**Density and mean nearest-neighbour distance of crystals that contain iron: Calculated Values**

For 13 crystals that contain iron, the density and mean nearest-neighbour distance were calculated with PET-OMAD-S using UPET 0.3.1, and the table gives the results. The mean atomic mass comes from the chemical formula, not from the calculations.

| crystal | density (g/cm³) | mean atomic mass (u) | mean nearest-neighbour distance (Å) |
|---|---|---|---|
| FeSbAs (Pmn2_1) | 8.21 | 84.2 | 2.405 |
| Zr3Fe4Sb2 (P-62m) | 8.33 | 82.3 | 2.467 |
| SrFe2As2 (I4/mmm) | 6.67 | 69.8 | 2.480 |
| MnFeNi (P3m1) | 9.24 | 56.5 | 2.374 |
| Fe2SeS (P-6m2) | 7.28 | 55.7 | 2.309 |
| LiZnFe2As2 (Pmma) | 6.69 | 55.6 | 2.396 |
| V2CrFe (Heusler) | 7.54 | 52.4 | 2.467 |
| VAlFe2 (Heusler) | 7.02 | 47.4 | 2.442 |
| Ti4Fe2O (C2/m) | 5.96 | 45.6 | 1.981 |
| Y2FeCo3B4 (C222) | 6.54 | 45.4 | 2.151 |
| Fe3NiP4 (Pm) | 6.50 | 43.8 | 2.196 |
| FeSi2 (fluorite) | 4.89 | 37.3 | 2.312 |
| FeNiB2 (Pmn2_1) | 7.34 | 34.0 | 1.951 |

The mean nearest-neighbour distance and the mean atomic mass mostly rise together across the table. V2CrFe and MnFeNi run against this tendency: V2CrFe has the larger mean nearest-neighbour distance (2.467 Å against 2.374 Å), yet its mean atomic mass is lower, 52.4 u against 56.5 u. Another case runs against the trend. VAlFe2 has a larger mean nearest-neighbour distance than Fe2SeS, 2.442 Å against 2.309 Å, but its mean atomic mass of 47.4 u is lower than the 55.7 u of Fe2SeS. The mean nearest-neighbour distance ranges from 1.951 Å for FeNiB2 to 2.480 Å for SrFe2As2. For FeSbAs, the mean nearest-neighbour distance is 2.405 Å and the mean atomic mass 84.2 u. For LiZnFe2As2, these are 2.396 Å and 55.6 u, close in the first but not in the second.